Computed substitution energy, distance to the site's neighbours and change in volume per atom for a set of point defects in crystals that contain antimony

The table below gives the substitution energy, distance to the site's neighbours and change in volume per atom for 13 point defects in crystals that contain antimony. All values were obtained from MACE-MPA-0 calculations carried out in MACE.

```json
[
  {"crystal": "SbAsTe2Se", "crystal structure": "C2", "defect": "I-doped, cell of 30 atoms", "substitution energy (eV)": -0.01, "mean distance to neighbours (Å)": 3.40, "change in volume (%)": 5.710},
  {"crystal": "LaAgPbSb", "crystal structure": "P4/nmm", "defect": "Cd-doped, cell of 32 atoms", "substitution energy (eV)": -0.16, "mean distance to neighbours (Å)": 3.26, "change in volume (%)": 0.423},
  {"crystal": "Ca3Ag3SbAs2", "crystal structure": "P-62m", "defect": "Au-doped, cell of 54 atoms", "substitution energy (eV)": -0.14, "mean distance to neighbours (Å)": 3.19, "change in volume (%)": -0.067},
  {"crystal": "Al2In3Sb4As", "crystal structure": "Cm", "defect": "Pb-doped, cell of 30 atoms", "substitution energy (eV)": 0.72, "mean distance to neighbours (Å)": 2.92, "change in volume (%)": 1.010},
  {"crystal": "AlGa3Sb4", "crystal structure": "P-43m", "defect": "Ge-doped, cell of 32 atoms", "substitution energy (eV)": 0.81, "mean distance to neighbours (Å)": 2.72, "change in volume (%)": 0.175},
  {"crystal": "AlSb", "crystal structure": "wurtzite", "defect": "Ge-doped, cell of 36 atoms", "substitution energy (eV)": 0.82, "mean distance to neighbours (Å)": 2.72, "change in volume (%)": 0.025},
  {"crystal": "Cu2Sb", "crystal structure": "P4/nmm", "defect": "Ge-doped, cell of 24 atoms", "substitution energy (eV)": 0.20, "mean distance to neighbours (Å)": 2.69, "change in volume (%)": -1.792},
  {"crystal": "Al6SbAs4P", "crystal structure": "Cm", "defect": "Sn-doped, cell of 24 atoms", "substitution energy (eV)": 0.87, "mean distance to neighbours (Å)": 2.67, "change in volume (%)": 1.230},
  {"crystal": "Ga2SbAs", "crystal structure": "P-4m2", "defect": "Se-doped, cell of 32 atoms", "substitution energy (eV)": -0.47, "mean distance to neighbours (Å)": 2.61, "change in volume (%)": -0.927},
  {"crystal": "Al3Ga4Sb7", "crystal structure": "Cm", "defect": "As-doped, cell of 42 atoms", "substitution energy (eV)": -0.43, "mean distance to neighbours (Å)": 2.53, "change in volume (%)": -1.236},
  {"crystal": "AgSbS", "crystal structure": "Pnma", "defect": "P-doped, cell of 24 atoms", "substitution energy (eV)": 0.68, "mean distance to neighbours (Å)": 2.45, "change in volume (%)": -0.521},
  {"crystal": "AlGa4Sb5", "crystal structure": "Cm", "defect": "Si-doped, cell of 30 atoms", "substitution energy (eV)": 0.70, "mean distance to neighbours (Å)": 2.43, "change in volume (%)": -1.974},
  {"crystal": "GaSb", "crystal structure": "zinc blende", "defect": "P-doped, cell of 32 atoms", "substitution energy (eV)": -0.27, "mean distance to neighbours (Å)": 2.43, "change in volume (%)": -2.300}
]
```

The largest change in volume per atom in the table belongs to I-doped SbAsTe2Se (5.710 %) and the smallest change in volume per atom to P-doped GaSb (-2.300 %). In general, the change in volume per atom increases with the distance to the site's neighbours, so that a larger distance to the site's neighbours mostly goes along with a larger change in volume per atom.

For Au-doped Ca3Ag3SbAs2 and Sn-doped Al6SbAs4P the trend is reversed: Au-doped Ca3Ag3SbAs2 has the larger distance to the site's neighbours of the two (3.19 Å against 2.67 Å), while its change in volume per atom is smaller (-0.067 % against 1.230 %). The 5 crystals that contain arsenic have a mean change in volume per atom of 1.391 %, compared with -0.900 % for the remaining crystals.